Listed below are the c-axis phonon-limited resistivity at 300 K and longitudinal speed of sound of 14 crystals of three elements. All values were obtained from PBEsol calculations in the unnamed plane-wave code.

```
crystal    structure  c-axis phonon-limited resistivity at 300 K (μΩ cm)  longitudinal speed of sound (km/s)
ZrHfN2         P-6m2                                                7.69                                 6.8
HfNbB2          R-3m                                                8.40                                 6.3
Al3CoAg         P3m1                                               11.28                                 6.4
VW2N3            R32                                               12.12                                 7.3
AlCuPt2         P3m1                                               16.92                                 4.6
ZrInNi2     P6_3/mmc                                               20.17                                 5.2
HfTa3C4       I4/mmm                                               20.52                                 6.6
Sc2ZnGa       P4/mmm                                               22.99                                 5.4
TaNbGe          P3m1                                               28.10                                 4.5
Zr2WSi2       P4/mbm                                               37.19                                 6.4
TiMoC          I-4m2                                               41.50                                 7.2
Sc2GeS          R-3m                                               45.02                                 5.8
TiWGe2          P4mm                                               47.58                                 5.4
Al2Ru3Mo3        R32                                               48.62                                 6.3
```

The highest c-axis phonon-limited resistivity at 300 K in the table is found for Al2Ru3Mo3, with 48.62 μΩ cm. The lowest c-axis phonon-limited resistivity at 300 K is that of ZrHfN2, with 7.69 μΩ cm. No clear relation between the c-axis phonon-limited resistivity at 300 K and the longitudinal speed of sound is apparent in this table.